### Calculated density of states near the Fermi level, mean nearest-neighbour distance and work function for films with (110) faces that contain molybdenum

This entry holds the density of states near the Fermi level, mean nearest-neighbour distance and work function of 6 films with (110) faces that contain molybdenum, as calculated with LDA in GPAW 26.7.0.

| crystal | crystal structure | film | DOS within 0.2 eV of the Fermi level (states/eV per atom) | mean nearest-neighbour distance (Å) | work function (eV) |
|---|---|---|---|---|---|
| AgMo(110) | – | 9 Å, Ag at the surface | 0.6 | 2.64 | 4.94 |
| WMo(110) | – | 9 Å, W at the surface | 0.7 | 2.64 | 5.10 |
| Mo(110) | – | 9 Å, Mo at the surface | 0.9 | 2.61 | 4.89 |
| TiMo(110) | – | 9 Å, Ti at the surface | 1.6 | 2.59 | 4.76 |
| WMoSi4(110) | P4/mmm | 9.0 Å | 0.4 | 2.51 | 4.54 |
| TiMoSi4(110) | F222 | 8.0 Å | 0.5 | 2.46 | 4.48 |

The largest work function in the table belongs to WMo(110) (5.10 eV), the smallest to TiMoSi4(110) (4.48 eV). On the whole, the mean nearest-neighbour distance rises with the work function: where the work function is larger, the mean nearest-neighbour distance is mostly larger too.